The table lists mean nearest-neighbour distance, surface energy and work function for 15 films that contain aluminium, calculated with PBEsol in VASP 6.6.1.

| crystal | crystal structure | film | mean nearest-neighbour distance (Å) | surface energy (J/m²) | work function (eV) |
|---|---|---|---|---|---|
| PrAl2Au2(100) | P4/nmm | 4.4 Å | 2.615 | 1.255 | 3.82 |
| LuAlNiRe(110) | F-43m | 6.7 Å | 2.605 | 1.689 | 3.91 |
| ZnAlPd(110) | half-Heusler | 8.3 Å | 2.488 | 1.193 | 4.11 |
| Zr2ZnAl2Ni(010) | C2/m | 5.7 Å | 2.559 | 1.919 | 4.15 |
| Al2Ni(11-20) | P-3m1 | 11.1 Å | 2.400 | 1.596 | 4.32 |
| Al3Ir(11-20) | R-3m | 8.6 Å | 2.568 | 1.683 | 4.32 |
| Mn2ZnAl(110) | P4/mmm | 5.8 Å | 2.558 | 2.037 | 4.37 |
| AlCu(110) | P4/mmm | 9.8 Å | 2.561 | 1.285 | 4.55 |
| Al3Cu2Ir(100) | Cmmm | 4.2 Å | 2.532 | 1.469 | 4.69 |
| Al2NiAgRu(110) | I4mm | 4.2 Å | 2.446 | 1.948 | 4.73 |
| Al2NiPt(100) | Pmn2_1 | 4.1 Å | 2.430 | 1.800 | 4.77 |
| AlGaNiPd(110) | P4mm | 8.3 Å | 2.468 | 1.357 | 4.81 |
| Al5Ni4Pt(110) | P4/mmm | 4.1 Å | 2.456 | 1.759 | 4.89 |
| Al3CoNiPt(010) | Amm2 | 6.2 Å | 2.467 | 1.727 | 4.91 |
| Al2SbP(11-20) | R3m | 6.2 Å | 2.425 | 0.709 | 5.13 |

The largest mean nearest-neighbour distance belongs to PrAl2Au2(100) (2.615 Å), the smallest to Al2Ni(11-20) (2.400 Å). Crystals with a larger mean nearest-neighbour distance mostly have a smaller work function. An exception: AlGaNiPd(110) has a larger mean nearest-neighbour distance than Al2Ni(11-20) (2.468 Å against 2.400 Å), while its work function is larger (4.81 eV against 4.32 eV). The tendency also fails for AlCu(110) and ZnAlPd(110). With 2.561 Å against 2.488 Å, AlCu(110) has the larger mean nearest-neighbour distance, while its work function is larger: 4.55 eV against 4.11 eV.